Transverse speed of sound, density and lattice parameter a in crystals of space group P-4m2 that contain sulfur, calculated values

This entry gives transverse speed of sound, density and lattice parameter a for 8 crystals of space group P-4m2 that contain sulfur. The values come from PBEsol calculations in the unnamed code.

| crystal | transverse speed of sound (km/s) | density (g/cm³) | a (Å) |
|---|---|---|---|
| Hg2TeS | 1.237 | 7.830 | 4.39 |
| Cd6SeS5 | 1.852 | 5.010 | 4.15 |
| ZnCuS2 | 2.289 | 4.459 | 3.67 |
| CuInS2 | 2.338 | 4.848 | 3.90 |
| Zn2SeS | 2.550 | 4.840 | 3.89 |
| Zn6SeS5 | 2.752 | 4.434 | 3.82 |
| Ga3CuP2S2 | 3.191 | 4.311 | 3.79 |
| Al3CuP2S2 | 3.674 | 2.920 | 3.80 |

There is a tendency here. Crystals with a higher transverse speed of sound usually have a lower density. Compare CuInS2 with ZnCuS2. CuInS2 has the higher transverse speed of sound (2.338 km/s against 2.289 km/s), but its density is higher (4.848 g/cm³ against 4.459 g/cm³). The transverse speed of sound of Al3CuP2S2 is 3.674 km/s, the highest here. The transverse speed of sound of Hg2TeS is 1.237 km/s, the lowest here. The mean transverse speed of sound is 2.873 km/s over the 4 crystals that contain copper. Over the others it is 2.098 km/s.